The work function and mean nearest-neighbour distance of 7 sheets that contain rhenium were calculated with PBE in CP2K and are tabulated below.

| crystal | work function (eV) | mean nearest-neighbour distance (Å) |
|---|---|---|
| TiReS4 | 5.82 | 2.389 |
| Ta4ReS10 | 5.72 | 2.442 |
| ReSnS4 | 5.52 | 2.431 |
| ReMoSe2S2 | 4.35 | 2.436 |
| ReMoSe3S | 4.30 | 2.481 |
| ReWSe4 | 4.25 | 2.531 |
| ReTe2 | 3.74 | 2.717 |

Of the crystals listed, ReTe2 has the largest mean nearest-neighbour distance (2.717 Å) and TiReS4 the smallest mean nearest-neighbour distance (2.389 Å). A larger work function tends to go with a smaller mean nearest-neighbour distance. Ta4ReS10 departs from this: its work function is larger than that of ReSnS4 (5.72 eV against 5.52 eV), yet its mean nearest-neighbour distance is larger (2.442 Å against 2.431 Å).